### Crystals that contain phosphorus: formation energies

For this report, 18 crystals that contain phosphorus were studied. Their formation energies, as calculated with PBE+D3(BJ) in GPAW 26.7.0, are shown in the table. It should be said that the mean atomic mass is taken from the formula and not from the calculations.

| crystal | mean atomic mass (u) | formation energy (eV/atom) |
|---|---|---|
| ScBiPI (P3m1) | 102.95 | -0.38 |
| In2PBr (Pmn2_1) | 85.13 | -0.33 |
| TaWP2Cl2 (P-6m2) | 82.94 | -0.06 |
| Zr2Hg2P3Cl3 (C2/m) | 78.29 | -0.66 |
| NbAgP2Se6 (C2) | 73.66 | -0.19 |
| InP (P4/nmm) | 72.90 | 0.11 |
| ZrPtP2Cl2 (Pm) | 69.86 | -0.89 |
| MoPBr (P6_3mc) | 68.94 | -0.32 |
| AlGa3Sb2P2 (Amm2) | 67.70 | -0.21 |
| Cu2PbP2Cl2 (Fmm2) | 66.73 | -0.22 |
| Ta2CuP3F3 (Cm) | 63.93 | -1.03 |
| Ti2As3P2Br3 (Cm) | 62.22 | -0.48 |
| Rb5PF2 (P4/mmm) | 62.04 | -1.38 |
| Ti2Cd2P3Cl3 (C2/m) | 51.98 | -0.65 |
| Ni3P3TeCl3 (R3) | 50.30 | -0.23 |
| GaBP2 (P3m1) | 35.62 | -0.12 |
| AlB5P3N3 (Amm2) | 18.00 | -0.15 |
| As3PH16F4 (Cm) | 14.49 | -0.42 |

Among these crystals, the formation energy is highest for InP (0.11 eV/atom) and lowest for Rb5PF2 (-1.38 eV/atom). Comparing the mean atomic mass with the formation energy does not show a clear pattern in this table.

For the crystals that contain fluorine, 3 in total, the mean formation energy is -0.94 eV/atom. For the rest it is -0.32 eV/atom. Ti2As3P2Br3 and Rb5PF2 are almost equal in mean atomic mass, at 62.22 u and 62.04 u, yet they differ clearly in formation energy, which is -0.48 eV/atom for Ti2As3P2Br3 and -1.38 eV/atom for Rb5PF2.